Calculated maximum zone-centre phonon frequency without LO shift, formation energy and band gap of crystals that contain cadmium

This table collects maximum zone-centre phonon frequency without LO shift, formation energy and band gap for 14 crystals that contain cadmium, each calculated with PBE in the unnamed code. Such calculations leave open whether all of these crystals can be made, since some exist only on paper.

```
crystal	structure	max. phonon at Γ, no LO shift (cm⁻¹)	formation energy (eV/atom)	band gap (eV)
Sr3Nb2CdO9	P-3m1	830.70	-2.631	2.979
BaCdPF	P4/nmm	280.38	-1.843	1.155
Cd2SiO4	Pbam	734.16	-1.613	0.954
ZnCdGeO4	Pmma	727.36	-1.337	0.646
Mg2Cd4TeS5	P3m1	373.43	-0.814	0.361
CdPb3TeSe3	Cm	150.73	-0.474	0.000
Zr2Cd	I4/mmm	175.68	-0.122	0.000
Ba4CdHgSn2	R-3m	89.33	-0.603	0.000
Ba4ZnCdSn2	R-3m	91.58	-0.510	0.000
CdHg5S6	Pm	267.17	-0.235	0.000
Hf2Cd	I4/mmm	142.06	-0.083	0.000
Cd6TeSe4S	P3m1	259.43	-0.589	0.000
Na4Cd2CS2	P4/mmm	305.14	-0.077	0.000
Cd3TeS2	P3m1	272.56	-0.550	0.000
```

As a rule, the entries with a higher formation energy are those with a smaller band gap. Of all entries, Na4Cd2CS2 has the highest formation energy (−0.077 eV/atom) and Sr3Nb2CdO9 the lowest (−2.631 eV/atom). Averaged over the 3 crystals that contain oxygen, the formation energy is −1.860 eV/atom. The remaining crystals average −0.536 eV/atom.